The table that follows reports the work function and mean nearest-neighbour distance of 8 films with (10-11) faces, each calculated with PBE in SIESTA 5.4.2.

```
crystal          crystal structure                     film  work function (eV)  mean nearest-neighbour distance (Å)
Ti2O3(10-11)                  R-3c                    8.3 Å                 3.4                                1.922
Ti8Co2O5(10-11)                  –  11 Å, Co at the surface                 4.0                                2.064
Ti8Ni2O5(10-11)                  –  11 Å, Ni at the surface                 4.0                                2.070
Ti2O(10-11)                      –  11 Å, Ti at the surface                 3.0                                2.105
Ag2O(10-11)              CdI2 type                   12.1 Å                 5.2                                2.300
IrTe2(10-11)             CdI2 type                    8.6 Å                 4.8                                2.643
LaGa2(10-11)                P6/mmm                    5.7 Å                 2.1                                2.801
In(10-11)                     R-3m                   14.4 Å                 3.6                                3.269
```

The work function ranges from 2.1 eV for LaGa2(10-11) up to 5.2 eV for Ag2O(10-11). Across these crystals, knowing the work function says little about the mean nearest-neighbour distance.